With VASP 6.6.1, the band gap and mean nearest-neighbour distance were computed at the r2SCAN level for 13 crystals that contain zinc, which are collected in the following table. The mean atomic mass is not a calculated result but follows directly from the chemical formula.

```
crystal	structure	mean atomic mass (u)	band gap (eV)	mean nearest-neighbour distance (Å)
Zn4CI4	I4/mmm	86.79	0.0	2.634
MgZnP2C2	Pmm2	29.28	0.0	1.902
HfZnBi	Pmmn	150.95	0.0	2.938
Zn3Ni3Au2	P-4m2	95.77	0.0	2.624
Zn3TeS2	I-4m2	64.64	1.7	2.406
ZnCu2GeS4	P1	49.17	0.7	2.264
Zn2HgTe2Se	P3m1	110.92	0.2	2.622
ZnSnSbAs	I2_12_12_1	95.19	0.0	2.570
ZnSnN2	R3m	53.03	0.0	2.043
ZnCdCu2O4	Pm	46.11	0.0	1.977
MgZnSn2As4	I-4	78.35	0.6	2.532
ZnSb	P6/mmm	93.57	0.0	2.779
ZnSnN2	Pmn2_1	53.03	0.0	2.035
```

The mean nearest-neighbour distance and the mean atomic mass largely increase together: the higher the mean atomic mass, the larger the mean nearest-neighbour distance in most cases. One deviation is found for Zn2HgTe2Se and ZnSb. The mean atomic mass is 110.92 u for Zn2HgTe2Se and 93.57 u for ZnSb, while the mean nearest-neighbour distance is 2.622 Å and 2.779 Å, so the mean nearest-neighbour distance of Zn2HgTe2Se is smaller despite its higher mean atomic mass. The mean nearest-neighbour distance ranges from 1.902 Å for MgZnP2C2 to 2.938 Å for HfZnBi.

The ability to make all of these crystals is not demonstrated by the calculations. Some exist only on paper.